Mean nearest-neighbour distance and density in crystals that contain tantalum, computed values

Below are 6 crystals that contain tantalum. We calculated their mean nearest-neighbour distance and density with PBE, using Quantum ESPRESSO. The column with mean atomic mass is not a result of the calculations. It follows directly from the formula.

```
crystal  structure  mean nearest-neighbour distance (Å)  mean atomic mass (u)  density (g/cm³)
TaSi2       P6_422                                 2.58                 79.04              9.0
Ta3WO8        Cmmm                                 2.01                 71.22             10.1
TaMo3N4       R-3m                                 2.17                 65.60             10.5
TaGa2       P6/mmm                                 2.66                106.80             10.9
TaRu     CsCl type                                 2.75                141.01             14.7
Ta2WMo2       C2/m                                 2.76                147.53             14.7
```

Crystals with a higher density tend to have a larger mean nearest-neighbour distance as well. Take Ta3WO8 and TaSi2. The density of Ta3WO8 is higher (10.1 g/cm³ vs. 9.0 g/cm³), but its mean nearest-neighbour distance is smaller (2.01 Å vs. 2.58 Å). This goes against the trend.